The table below lists shear modulus and entropy at 298 K for 10 crystals of four elements, all calculated with PBEsol in VASP.

| crystal | shear modulus (GPa) | entropy at 298 K (J/(K·mol of atoms)) |
|---|---|---|
| CaAgTeF (P4/nmm) | 26.36 | 38.1 |
| Al2InP2N (I-4m2) | 44.06 | 22.5 |
| Sc6In2CN (Fm-3m) | 88.69 | 25.7 |
| MgSnB2O6 (R-3) | 84.35 | 13.2 |
| NaLiN2O6 (R-3) | 19.82 | 19.6 |
| Ba2ZnWO6 (Fm-3m) | 62.71 | 24.8 |
| CaZnSbF (P4/nmm) | 10.27 | 36.1 |
| BaSrLi2P2 (Imm2) | 33.85 | 31.1 |
| K4CdAsP (R3m) | 8.25 | 44.6 |
| Rb2HgSnTe4 (I-42m) | 8.16 | 52.0 |

Of all the crystals listed, Sc6In2CN has the highest shear modulus (88.69 GPa) and Rb2HgSnTe4 the lowest (8.16 GPa). Sorting by entropy at 298 K mostly sorts by shear modulus in reverse: crystals with a higher entropy at 298 K generally show a lower shear modulus. Sc6In2CN goes against this: its entropy at 298 K is higher than that of NaLiN2O6 (25.7 J/(K·mol of atoms) against 19.6 J/(K·mol of atoms)), yet its shear modulus is higher (88.69 GPa against 19.82 GPa).